### Calculated electronic permittivity, bulk modulus and static permittivity of crystals that contain hydrogen

Below are the electronic permittivity, bulk modulus and static permittivity of 7 crystals that contain hydrogen. They were calculated with PBEsol. The program was VASP.

| crystal | structure | electronic relative permittivity | bulk modulus (GPa) | static relative permittivity |
|---|---|---|---|---|
| Zn2FeH6 | Fm-3m | 8.54 | 109 | 89 |
| Li8PH2N | I-4 | 6.10 | 37 | 26 |
| SrCaH4 | Pmc2_1 | 4.53 | 45 | 11 |
| NaAgH2O2 | P2_12_12 | 4.09 | 26 | 13 |
| NaH | rock salt | 3.25 | 24 | 9 |
| KNaPdH4 | I-4m2 | 3.22 | 19 | 10 |
| Li2HSCl | Imma | 2.74 | 14 | 5 |

Crystals with a higher bulk modulus mostly have a higher electronic permittivity as well. SrCaH4 and Li8PH2N form an exception. SrCaH4 has the higher bulk modulus of the two, with 45 GPa against 37 GPa. Its electronic permittivity, however, is lower, with 4.53 against 6.10. The mean bulk modulus is 23 GPa for the 3 crystals that contain sodium. It is 51 GPa for all other crystals.